Ionisation energy, electron affinity and band gap of films with (11-20) faces

Calculations with optB86b-vdW in VASP gave the ionisation energy, electron affinity and band gap of 8 films with (11-20) faces. The table below shows the results. The calculations used structures relaxed beforehand with r2SCAN.

```
crystal,crystal structure,film,ionisation energy (eV),electron affinity (eV),band gap (eV)
CaGaGeH(11-20),P3m1,10.4 Å,4.3,3.8,0.5
Ge3Sn(11-20),R3m,"8.3 Å, H-capped",4.5,3.8,0.7
SiGeSn(11-20),P3m1,"6.2 Å, H-capped",4.8,3.5,1.3
InB3Sb2P2(11-20),R3m,9.3 Å,4.9,4.5,0.4
GeSn2Te2Se(11-20),P3m1,6.4 Å,4.9,4.3,0.6
InBP2(11-20),P3m1,7.2 Å,5.0,4.3,0.7
AlGaPN(11-20),P3m1,3.5 Å,5.7,3.2,2.5
KClO3(11-20),R3m,17.1 Å,6.6,1.5,5.0
```

Crystals with a larger electron affinity mostly have a smaller band gap. Compare InBP2(11-20) and CaGaGeH(11-20). The electron affinity is 4.3 eV for InBP2(11-20) and 3.8 eV for CaGaGeH(11-20). The band gap is 0.7 eV for InBP2(11-20) and 0.5 eV for CaGaGeH(11-20). So InBP2(11-20) has the larger electron affinity but the larger band gap. The electron affinity ranges from 1.5 eV for KClO3(11-20) to 4.5 eV for InB3Sb2P2(11-20).